Point defects in crystals that contain lanthanum compared by maximum atomic spin moment and gap between filled and empty levels

Using LDA in CP2K, we computed the maximum atomic spin moment and gap between filled and empty levels of 11 point defects in crystals that contain lanthanum. The table summarizes what came out. The structures used here were first relaxed with PBEsol. The tabulated values were then calculated on those fixed structures.

| crystal | crystal structure | defect | max. spin moment of an atom (μB) | gap between filled and empty levels (eV) |
|---|---|---|---|---|
| La3FeO6 | Cmc2_1 | 4.17% N | 3.9 | 0.47 |
| LaCO | C2/m | B-doped, cell of 24 atoms | 0.5 | 0.39 |
| La2Ti2O7 | Cmc2_1 | 3.57% N | 0.8 | 0.32 |
| LaYAl2O6 | R32 | Pb-doped, cell of 40 atoms | 0.5 | 0.27 |
| La2AlFeO6 | R-3 | Al vacancy, cell of 39 atoms | 4.1 | 0.22 |
| La2SO2 | P-3m1 | H interstitial, cell of 31 atoms | 0.4 | 0.17 |
| LaAlO3 | R-3c | Pb-doped, cell of 40 atoms | 0.2 | 0.00 |
| LaCrO3 | R-3c | Ti-doped, cell of 40 atoms | 2.8 | 0.00 |
| La3YO6 | P3m1 | As-doped, cell of 30 atoms | 0.6 | 0.00 |
| LaFeBi2O6 | R3 | Pb-doped, cell of 40 atoms | 4.1 | 0.00 |
| La2O3 | P-3m1 | Cd-doped, cell of 45 atoms | 0.2 | 0.00 |

There is no clear connection here between gap between filled and empty levels and maximum atomic spin moment.